Calculations with DD-r2SCANH in VASP 6.6.1 gave the minimum direct gaps listed here for 9 crystals of two elements. Geometries were taken from a prior relaxation with HSE06+D3. Mean atomic masses come from the formulas, not from the calculations.

| crystal | structure | minimum direct gap (eV) | mean atomic mass (u) |
|---|---|---|---|
| InSe | P6_3/mmc | 1.65 | 96.9 |
| MoSe2 | P6_3/mmc | 1.96 | 84.6 |
| GaSe | P-6m2 | 2.19 | 74.3 |
| Te2C | rutile | 2.51 | 89.1 |
| NiO2 | CdI2 type | 2.54 | 30.2 |
| Te2C | Pa-3 | 2.82 | 89.1 |
| Se2C | Pa-3 | 4.94 | 56.7 |
| CS2 | P4_2/mnm | 5.78 | 25.4 |
| CO2 | Pnma | 12.11 | 14.7 |

The minimum direct gap is largest for CO2 (12.11 eV) and smallest for InSe (1.65 eV). Across the table, the mean atomic mass tends to be lower in crystals whose minimum direct gap is larger. Te2C (Pa-3) departs from this pattern relative to GaSe. Its minimum direct gap is larger, 2.82 eV against 2.19 eV, while its mean atomic mass is higher, 89.1 u against 74.3 u.